**Record of density of states near the Fermi level and maximum atomic spin moment for crystals that contain cobalt**

For 11 crystals that contain cobalt, the density of states near the Fermi level and maximum atomic spin moment were calculated with r2SCAN using the unnamed plane-wave code. The results are tabulated below. Structures used here came from an earlier relaxation with PBEsol. The mean atomic mass in the table was not calculated in these runs. It follows from the formula.

| crystal | structure | DOS within 0.2 eV of the Fermi level (states/eV per atom) | max. spin moment of an atom (μB) | mean atomic mass (u) |
|---|---|---|---|---|
| CoHgPb2O4 | P4/mmm | 0.43 | 1.49 | 92.24 |
| MnCoB2 | I-4m2 | 0.47 | 2.08 | 33.87 |
| Fe2CoNiB2 | Fmm2 | 0.57 | 2.30 | 41.82 |
| Fe4CoPt5 | P4/mmm | 0.59 | 3.22 | 125.77 |
| LuCoRh | Imma | 0.59 | 1.69 | 112.27 |
| Fe5CoNi2 | Cmm2 | 0.63 | 2.87 | 56.94 |
| CoCu3 | Cmcm | 0.64 | 1.87 | 62.39 |
| VCo2Sn | Heusler | 0.81 | 1.19 | 71.88 |
| CoRh | C2/m | 0.82 | 2.14 | 80.92 |
| Ti2Al3Co3 | R3m | 0.85 | 2.15 | 44.18 |
| CoIrMo | Imma | 0.99 | 1.57 | 115.70 |

The mean atomic mass and the maximum atomic spin moment did not follow each other in any clear way here. Averaged over the 3 crystals that contain iron, the maximum atomic spin moment was 2.80 μB, against 1.77 μB for the rest.